## Table of work function and density of states near the Fermi level for films with (110) faces that contain nickel

The following data cover 9 films with (110) faces that contain nickel. For each, the table gives the work function and density of states near the Fermi level, calculated with PBE in CP2K.

| crystal | crystal structure | film | work function (eV) | DOS within 0.2 eV of the Fermi level (states/eV per atom) |
|---|---|---|---|---|
| MnFeNi2(110) | Pmmm | 4.2 Å | 4.40 | 0.785 |
| CoNiSi2(110) | Pmm2 | 4.4 Å | 4.91 | 0.784 |
| NiCuAgSn(110) | F-43m | 4.4 Å | 4.24 | 0.620 |
| AlNi(110) | – | 10 Å, Al at the surface | 4.89 | 0.497 |
| ZnNi(110) | – | 8 Å, Zn at the surface | 4.40 | 0.494 |
| Ni2IrRuSi4(110) | – | 8 Å, Ir at the surface | 4.96 | 0.453 |
| Al4Ni(110) | I4/m | 8.6 Å | 4.28 | 0.450 |
| NiPtSi2(110) | Pmc2_1 | 9.0 Å | 4.84 | 0.386 |
| NiSi(110) | Pmmn | 8.9 Å | 4.82 | 0.259 |

Knowing the work function of a crystal here tells one little about its density of states near the Fermi level. Of the crystals listed, Ni2IrRuSi4(110) has the largest work function, at 4.96 eV, and NiCuAgSn(110) has the smallest work function, at 4.24 eV. CoNiSi2(110) and AlNi(110) have nearly the same work function (4.91 eV and 4.89 eV), but clearly different densities of states near the Fermi level: 0.784 states/eV per atom and 0.497 states/eV per atom.